The table lists the c-axis Drude plasma energy and product of resistivity and mean free path of 11 crystals of three elements, as calculated with r2SCAN in the unnamed code.

```
crystal  structure  c-axis Drude plasma energy (eV)  resistivity × mean free path (×10⁻¹⁶ Ω m²)
TaCo2Ru     P4/mmm                            5.578                                         7.3
TiTaW2        P4mm                            5.294                                         6.2
TiAl4Cu     I4/mmm                            5.253                                        10.2
Zr3CN2      I4/mmm                            4.905                                        10.5
La2CuAu     P4/mmm                            4.756                                        11.9
La2CuPd     P4/mmm                            4.630                                        11.4
TiTaGe2       R-3m                            4.188                                        13.0
Zr2VC3       P-3m1                            4.037                                        14.3
LaRuSi      P4/nmm                            3.933                                        15.5
TaMoC2       P-6m2                            2.679                                        10.7
Mo2AlC       P-6m2                            2.453                                        11.5
```

Values of product of resistivity and mean free path extend from 6.2 ×10⁻¹⁶ Ω m², calculated for TiTaW2, up to 15.5 ×10⁻¹⁶ Ω m², calculated for LaRuSi. Crystals with a higher c-axis Drude plasma energy tend to have a smaller product of resistivity and mean free path.

The tendency is not followed by La2CuAu and TaMoC2. Although the c-axis Drude plasma energy of La2CuAu is higher (4.756 eV against 2.679 eV), its product of resistivity and mean free path is larger than that of TaMoC2 (11.9 ×10⁻¹⁶ Ω m² against 10.7 ×10⁻¹⁶ Ω m²). The mean product of resistivity and mean free path is 9.3 ×10⁻¹⁶ Ω m² among the 4 crystals that contain tantalum and 12.2 ×10⁻¹⁶ Ω m² among the others. TiTaW2 and TiAl4Cu are nearly alike in c-axis Drude plasma energy (5.294 eV and 5.253 eV) yet differ clearly in product of resistivity and mean free path (6.2 ×10⁻¹⁶ Ω m² and 10.2 ×10⁻¹⁶ Ω m²).